# Crystals that contain oxygen: density and volume per atom

For 9 crystals that contain oxygen, density and volume per atom were computed at the PET-OMAD-S level with UPET, as listed below. The column of mean atomic mass was taken from the formulas, not computed.

| crystal | density (g/cm³) | volume per atom (Å³) | mean atomic mass (u) |
|---|---|---|---|
| Y3NbO7 (Cmcm) | 5.6 | 12.8 | 43 |
| ScAgO3 (P6_3cm) | 5.5 | 12.1 | 40 |
| Sc2AlGaO6 (R3) | 4.6 | 10.2 | 28 |
| WSnO4 (Pnna) | 7.5 | 13.6 | 61 |
| Zn3AlInO6 (R3m) | 5.7 | 11.5 | 39 |
| Hf3N2O3 (Cmcm) | 9.3 | 13.7 | 76 |
| ZrTiSnPb3O9 (Cm) | 8.4 | 13.5 | 68 |
| TaNbAl2O8 (P2) | 6.3 | 10.0 | 38 |
| Na2CO3 (P6_3/mmc) | 2.4 | 12.3 | 18 |

- The mean atomic mass and the volume per atom tend to increase together across the table.
- The trend breaks for Zn3AlInO6 and Na2CO3. Although the mean atomic mass of Zn3AlInO6 is higher, at 39 u against 18 u, its volume per atom of 11.5 Å³ is smaller than the 12.3 Å³ of Na2CO3.
- Mean volume per atom: 10.6 Å³ for the 3 entries that contain aluminium, 13.0 Å³ for the rest.